## Overview of density, mean nearest-neighbour distance and formation energy in crystals that contain tin

We ran PBEsol calculations in VASP 6.6.1 for 9 crystals that contain tin, and the table shows the resulting density, mean nearest-neighbour distance and formation energy. The mean atomic mass column needs no calculation of its own, since the formula fixes it.

| crystal | density (g/cm³) | mean nearest-neighbour distance (Å) | mean atomic mass (u) | formation energy (eV/atom) |
|---|---|---|---|---|
| Si7Sn (Cmm2) | 2.868 | 2.3829 | 39 | 0.16 |
| Si5SnC6 (Pm) | 4.098 | 1.8979 | 28 | -0.03 |
| CdSn3Te4 (P-43m) | 4.841 | 2.9279 | 122 | -0.01 |
| ZnSnAsP (P-4) | 5.094 | 2.4343 | 72 | -0.16 |
| CdSnPbH2 (P3m1) | 7.843 | 2.0106 | 88 | 0.26 |
| InAg2Sn (P2/m) | 9.044 | 2.9217 | 112 | 0.02 |
| CuAgPdSn (P2_1) | 10.372 | 2.7098 | 99 | -0.20 |
| Ni3Sn2Bi2 (C2/m) | 10.387 | 2.6111 | 119 | -0.13 |
| Ta2VMn3Sn2 (Amm2) | 10.922 | 2.6307 | 102 | 0.08 |

Looking at mean atomic mass and mean nearest-neighbour distance side by side, most crystals with a higher mean atomic mass also show a larger mean nearest-neighbour distance. An example that goes the other way: the mean atomic mass of Ni3Sn2Bi2 (119 u) is higher than that of CuAgPdSn (99 u), and still Ni3Sn2Bi2 has a smaller mean nearest-neighbour distance, 2.6111 Å compared with 2.7098 Å.